### Computed shear moduli across crystals that contain germanium

Collected here are the shear moduli of 14 crystals that contain germanium, as obtained from r2SCAN+D3(BJ) calculations in the unnamed code. As for the mean atomic mass, it follows from the formula rather than from the calculations.

| crystal | structure | shear modulus (GPa) | mean atomic mass (u) |
|---|---|---|---|
| GaGeTe3 | P-31m | 14.6 | 105.03 |
| GaInGe2Te6 | P312 | 14.9 | 109.54 |
| InGeTe3 | P-31m | 15.1 | 114.05 |
| GeS2 | P4_2/nmc | 19.2 | 45.58 |
| GeSnSe2S2 | P3m1 | 21.5 | 68.90 |
| GeSnSe2S2 | Pm | 22.2 | 68.90 |
| GeSeS | P3m1 | 24.6 | 61.22 |
| Zn2Ge2AsP3 | C2 | 53.2 | 55.48 |
| ZrHfTiGeO8 | P2 | 55.0 | 43.18 |
| MgGeN2 | P3m1 | 79.6 | 31.24 |
| MgGeO3 | R-3 | 110.8 | 28.99 |
| ZrGeO4 | Cmmm | 116.4 | 37.98 |
| HfGeO4 | Cmmm | 124.3 | 52.52 |
| SiGeSn2O8 | P2/m | 129.0 | 38.84 |

- Of all the entries, SiGeSn2O8 reaches the highest shear modulus and GaGeTe3 the lowest shear modulus, at 129.0 GPa and 14.6 GPa respectively.
- A tendency can be seen for the shear modulus to be lower in crystals whose mean atomic mass is higher.
- Compared with GeS2, GeSeS has the higher mean atomic mass (61.22 u against 45.58 u). Even so, its shear modulus is higher: 24.6 GPa against 19.2 GPa.
- Averaged over the 5 crystals that contain oxygen, the shear modulus is 107.1 GPa. For the remaining crystals the mean is 29.4 GPa.